### Crystals of three elements: calculated electron mean free path at 300 K, Poisson's ratio and formation energy

Calculations with PBEsol in the unnamed code provided the electron mean free path at 300 K, Poisson's ratio and formation energy of the 9 crystals of three elements listed here.

```
crystal           electron mean free path at 300 K (nm)  Poisson's ratio  formation energy (eV/atom)
Sc3GaO (Pm-3m)                                     5.58            0.231                     -1.6209
HfWSi (Ima2)                                       5.87            0.270                     -0.4764
TiCo6W (P-6m2)                                     8.13            0.278                     -0.2266
Ti2AsC (R-3m)                                      1.55            0.381                     -0.8927
IrRuO4 (P-42_1m)                                  11.44            0.343                     -1.0106
NbMoSi4 (P4/mmm)                                  13.19            0.184                     -0.5809
TiTaW2 (P4/mmm)                                    4.50            0.370                     -0.0131
W2Si3Ge (Amm2)                                    31.72            0.170                     -0.3253
TaPt6Mo (P-6m2)                                    7.21            0.329                     -0.4920
```

Of the crystals listed, W2Si3Ge has the longest electron mean free path at 300 K (31.72 nm) and Ti2AsC the shortest (1.55 nm). Crystals with a higher Poisson's ratio mostly have a shorter electron mean free path at 300 K. IrRuO4 does not follow this tendency: its Poisson's ratio is higher than that of Sc3GaO (0.343 compared with 0.231), yet its electron mean free path at 300 K is longer (11.44 nm compared with 5.58 nm).